Using UPET 0.3.1 at the PET-OMAD-S level, I obtained the elastic constant C33 and estimated Vickers hardness for 12 crystals that contain aluminium, as tabulated below.

| crystal | structure | C33 (GPa) | estimated Vickers hardness (GPa) |
|---|---|---|---|
| AlGaIn2Sb4 | P-42m | 65 | 3.5 |
| AlIn4As5 | I-4m2 | 76 | 3.9 |
| AlIn2SbP2 | I-4m2 | 84 | 3.3 |
| AlIn2P3 | I-4m2 | 100 | 5.1 |
| Al2GaIn3As6 | P3m1 | 113 | 4.4 |
| Al2Ga5Sb3As4 | R3m | 114 | 4.8 |
| Al5In2P7 | R3m | 147 | 5.6 |
| Al3InP4 | R3m | 148 | 5.7 |
| Al5B2As7 | R3m | 170 | 6.2 |
| GaAl3N4 | I-42m | 279 | 16.7 |
| AlB3P4 | P3m1 | 348 | 12.8 |
| AlGaInN3 | P3m1 | 350 | 11.8 |

- The elastic constant C33 ranges from 65 GPa for AlGaIn2Sb4 to 350 GPa for AlGaInN3.
- A higher estimated Vickers hardness mostly goes along with a higher elastic constant C33 in this set.
- An exception: GaAl3N4 has a higher estimated Vickers hardness than AlGaInN3 (16.7 GPa against 11.8 GPa), yet its elastic constant C33 of 279 GPa is lower than the 350 GPa of AlGaInN3.
- The 3 crystals that contain antimony have a mean elastic constant C33 of 88 GPa, against 192 GPa for the rest.